## Table of effective hole mass, formation energy and volume per atom, crystals that contain gallium

For 12 crystals that contain gallium, the effective hole mass, formation energy and volume per atom were calculated with PBE in VASP 6.6.1. The values are given below.

```
crystal             hole mass (mₑ)  formation energy (eV/atom)  volume per atom (Å³)
Sc2GaInO6 (P-6m2)              1.3                       -2.53                12.390
GaIn2BiS6 (R3)                 0.7                       -0.43                23.084
YSc2GaN4 (R-3m)                0.6                       -1.32                11.876
Y2Sc3GaN6 (R3)                 0.5                       -1.42                14.559
AlGa2B3P3N3 (P31m)             0.4                       -0.52                11.891
Sc2AlGaS6 (R3)                 0.4                       -1.27                19.921
GaAlP2 (Pmn2_1)                0.3                       -0.52                20.870
Ga3InP4 (P3m1)                 0.3                       -0.34                22.211
Ga7AsP6 (R3m)                  0.2                       -0.41                21.234
Al2GaIn5P8 (Amm2)              0.2                       -0.34                24.177
Al3GaSbAs2P (Cm)               0.2                       -0.37                24.410
Ga5As2P3 (I-4m2)               0.1                       -0.38                21.951
```

As a rule, the formation energy falls as the effective hole mass rises in this table. Against the tendency, the formation energy of GaIn2BiS6 is higher than that of Sc2AlGaS6 (-0.43 eV/atom against -1.27 eV/atom), although GaIn2BiS6 has the larger effective hole mass (0.7 mₑ against 0.4 mₑ). It is expected that PBE gives slightly larger volumes than measured and hence slightly low densities.